Transverse speed of sound, longitudinal speed of sound, volume per atom and linear thermal expansion coefficient at 300 K for a set of crystals of space group Fm-3m that contain molybdenum

Here we present transverse speed of sound, longitudinal speed of sound, volume per atom and linear thermal expansion coefficient at 300 K for 7 crystals of space group Fm-3m that contain molybdenum, all calculated with PET-OMAD-S in UPET.

| crystal | transverse speed of sound (km/s) | longitudinal speed of sound (km/s) | volume per atom (Å³) | linear thermal expansion at 300 K (×10⁻⁶/K) |
|---|---|---|---|---|
| VMo3 | 2.938 | 6.1 | 14.7 | 5 |
| Ta3Mo | 1.488 | 3.9 | 16.9 | 8 |
| Nb3Mo | 1.994 | 4.9 | 16.9 | 7 |
| NbMo3 | 2.857 | 5.8 | 15.8 | 5 |
| Cr3Mo | 3.275 | 6.6 | 12.2 | 7 |
| CrMo3 | 2.993 | 6.2 | 14.4 | 6 |
| V3Mo | 1.808 | 5.4 | 13.5 | 8 |

The volume per atom and the longitudinal speed of sound broadly move in opposite directions: where the volume per atom is larger, the longitudinal speed of sound is mostly lower. The trend does not hold for VMo3 and V3Mo. Although VMo3 has the larger volume per atom (14.7 Å³ versus 13.5 Å³), its longitudinal speed of sound of 6.1 km/s is higher than the 5.4 km/s of V3Mo.